**Mean nearest-neighbour distance and surface energy of films with (001) faces that contain gold from calculation**

We calculated the mean nearest-neighbour distance and surface energy of 8 films with (001) faces that contain gold with EAM in LAMMPS, and the table collects the results.

| crystal | crystal structure | film | mean nearest-neighbour distance (Å) | surface energy (J/m²) |
|---|---|---|---|---|
| Ta8Au(001) | I4/mmm | 5.1 Å | 2.76 | 2.11 |
| Cu3Au2(001) | C2/m | 11.1 Å | 2.56 | 1.49 |
| CuAu2(001) | C2/c | 6.8 Å | 2.65 | 1.28 |
| AgAu4(001) | Immm | 7.4 Å | 2.74 | 1.23 |
| Au2Pd(001) | I4/mmm | 6.0 Å | 2.75 | 1.10 |
| TiAu4(001) | I4/m | 7.9 Å | 2.82 | 1.06 |
| Ag2Au3(001) | Immm | 14.3 Å | 2.81 | 0.90 |
| Au(001) | bcc | 11.6 Å | 2.81 | 0.71 |

Crystals with a larger mean nearest-neighbour distance mostly have a lower surface energy. Ta8Au(001) and CuAu2(001) go against this tendency: Ta8Au(001) has the larger mean nearest-neighbour distance (2.76 Å against 2.65 Å), yet its surface energy, 2.11 J/m², is higher than that of CuAu2(001), 1.28 J/m². Although the mean nearest-neighbour distance of Ta8Au(001) (2.76 Å) is close to that of Au2Pd(001) (2.75 Å), their surface energies differ clearly: 2.11 J/m² against 1.10 J/m². TiAu4(001) has the largest mean nearest-neighbour distance in the table, 2.82 Å, and Cu3Au2(001) the smallest, 2.56 Å.